Below are 7 point defects in crystals that contain selenium with their substitution energy and change in volume per atom. The values come from PBE+D3(BJ) calculations run in the unnamed plane-wave code.

| crystal | crystal structure | defect | substitution energy (eV) | change in volume (%) |
|---|---|---|---|---|
| WMo3Se3S5 | Cm | Sb-doped, cell of 24 atoms | 5.23 | 3.83 |
| HfSeS | P-3m1 | As-doped, cell of 48 atoms | 1.97 | −0.53 |
| NbWTe2Se2 | P-6m2 | Br-doped, cell of 24 atoms | 0.93 | 0.00 |
| InSe | R3m | Cd-doped, cell of 28 atoms | 0.68 | −0.61 |
| Sb2TeSe | P3m1 | S-doped, cell of 48 atoms | −0.04 | −0.43 |
| BiSbTeSe2 | R3m | Br-doped, cell of 35 atoms | −0.11 | 0.73 |
| MoSeS | P-6m2 | Nb-doped, cell of 24 atoms | −0.79 | 0.44 |

Sb-doped WMo3Se3S5 has the largest change in volume per atom in the table, 3.83 %. The smallest change in volume per atom belongs to Cd-doped InSe, at −0.61 %. No clear trend links the changes in volume per atom to the substitution energies in these data. Taken as a group, the 3 crystals that contain sulfur have a mean change in volume per atom of 1.25 %. The remaining crystals have a mean of −0.08 %.